**Maximum zone-centre phonon frequency without LO shift, mean nearest-neighbour distance and formation energy of crystals of space group Imm2**

In this exercise we look at 8 crystals of space group Imm2. For each one, the maximum zone-centre phonon frequency without LO shift, mean nearest-neighbour distance and formation energy were calculated with PET-OMat-S, using UPET.

```
crystal     max. phonon at Γ, no LO shift (cm⁻¹)  mean nearest-neighbour distance (Å)  formation energy (eV/atom)
TiTaVN3                                      608                                2.108                      -1.270
Ta3NbN4                                      619                                2.213                      -1.187
HfNb2CN2                                     638                                2.218                      -1.108
Cd5Se4S                                      253                                2.642                      -0.627
ZrNb2Ru2N5                                   556                                2.155                      -0.528
Zn4CdTe4Se                                   199                                2.623                      -0.509
AlGa2As3                                     346                                2.485                      -0.380
ZnHgSnTe3                                    156                                2.836                      -0.198
```

As a rule, a higher maximum zone-centre phonon frequency without LO shift tends to come with a lower formation energy in this table, though not in every case. A departure from this is found for HfNb2CN2 and TiTaVN3. Although the maximum zone-centre phonon frequency without LO shift of HfNb2CN2 is higher (638 cm⁻¹ versus 608 cm⁻¹), its formation energy is higher (-1.108 eV/atom versus -1.270 eV/atom). These calculations say nothing about whether each crystal can be made, and a few exist only on paper.